**Computed values for crystals that contain germanium: density, bulk modulus and volume per atom**

Below are the density, bulk modulus and volume per atom of 10 crystals that contain germanium. All values come from calculations with optB88-vdW in CP2K.

```
crystal,structure,density (g/cm³),bulk modulus (GPa),volume per atom (Å³)
Ge3I5Br,P3m1,4.707,17.67,36.548
ZnGeSbP,I2_12_12_1,4.779,54.10,25.257
SiGe,wurtzite,3.772,71.07,22.166
SiGe,R-3m,3.783,71.15,22.105
SiGe,Pmm2,3.785,71.73,22.090
GeS,rock salt,4.156,61.94,20.914
TiPdGe,half-Heusler,7.049,130.84,17.818
PdGe,NiAs type,8.360,111.09,17.782
HfSiGe,Fdd2,8.867,115.80,17.429
Nb3Ge,Pm-3n,8.418,169.33,17.326
```

The highest density belongs to HfSiGe, at 8.867 g/cm³. The lowest density belongs to SiGe (wurtzite), at 3.772 g/cm³. Crystals with a higher density tend to have a smaller volume per atom, though not without exception. An exception can be seen in Ge3I5Br and SiGe (R-3m). With a density of 4.707 g/cm³ against 3.783 g/cm³, Ge3I5Br has the higher density, and still its volume per atom is larger: 36.548 Å³ against 22.105 Å³ for SiGe (R-3m). Why is Ge3I5Br denser than SiGe (R-3m) when its volume per atom is larger? Its atoms are heavier on average, 103.59 u compared with 50.36 u, and that outweighs the extra volume. Ge3I5Br and ZnGeSbP have nearly the same density (4.707 g/cm³ and 4.779 g/cm³), but clearly different values of volume per atom: 36.548 Å³ and 25.257 Å³.